### Calculated defect formation energy and maximum shift of a host atom for point defects in crystals that contain titanium

This page collects the calculated defect formation energy and maximum shift of a host atom of 7 point defects in crystals that contain titanium, obtained with PET-OMat-S in UPET 0.3.1.

```
crystal     crystal structure                                                      defect  defect formation energy (eV)  max. shift of a host atom (Å)
TiNbAl2Ru4               R-3m                         Nb-on-Al antisite, cell of 32 atoms                         0.563                           0.07
Ti3Sb                   Pm-3n                         Ti-on-Sb antisite, cell of 32 atoms                         0.124                           0.10
TiSi                     Pnma                         Ti-on-Si antisite, cell of 32 atoms                         0.893                           0.19
TiTaAl2                  C2/m  Ti vacancy (next to 8 Al, 2 Ta and 2 Ti), cell of 35 atoms                         2.030                           0.05
TiNiSi2                  Pmmn                         Ti-on-Ni antisite, cell of 32 atoms                         0.617                           0.47
HfTiS4                      –                  Hf-on-Ti antisite, sheet, cell of 36 atoms                        -0.907                           0.09
TiCoSb           half-Heusler                            H interstitial, cell of 25 atoms                         0.625                           0.12
```

In this table, maximum shift of a host atom and defect formation energy show no clear relation.

Only neutral defects are considered, and the pure elements serve as the source and sink for exchanged atoms.